# Films with (10-10) faces: surface energy and mean nearest-neighbour distance

The table gives calculated values for 7 films with (10-10) faces. It shows the surface energy and mean nearest-neighbour distance. We used PET-OMat-S in UPET for all of them.

| crystal | crystal structure | film | surface energy (J/m²) | mean nearest-neighbour distance (Å) |
|---|---|---|---|---|
| Co(10-10) | P6_3/mmc | 4.3 Å | 2.2 | 2.3957 |
| Co3Ni2Ir(10-10) | P-3m1 | 6.6 Å | 2.3 | 2.4222 |
| AlAs(10-10) | wurtzite | 10.5 Å | 0.6 | 2.4419 |
| Al3Pt2(10-10) | P-3m1 | 3.7 Å | 1.8 | 2.4794 |
| CoCuSn2(10-10) | P-3m1 | 13.8 Å | 0.9 | 2.5564 |
| CdSe(10-10) | wurtzite | 3.8 Å | 0.2 | 2.6099 |
| NiPdBi2(10-10) | P-3m1 | 11.0 Å | 0.7 | 2.6897 |

In the table, the surface energy ranges from 0.2 J/m² for CdSe(10-10) to 2.3 J/m² for Co3Ni2Ir(10-10). So Co3Ni2Ir(10-10) has the highest surface energy and CdSe(10-10) the lowest surface energy. There is a trend in the table. Crystals with a larger mean nearest-neighbour distance tend to have a lower surface energy. CoCuSn2(10-10) does not fit the trend when compared with AlAs(10-10). It has the larger mean nearest-neighbour distance of the two (2.5564 Å and 2.4419 Å). However, its surface energy is higher (0.9 J/m² and 0.6 J/m²). We split the table into two groups. The 3 crystals that contain cobalt have a mean surface energy of 1.8 J/m². The others average 0.8 J/m².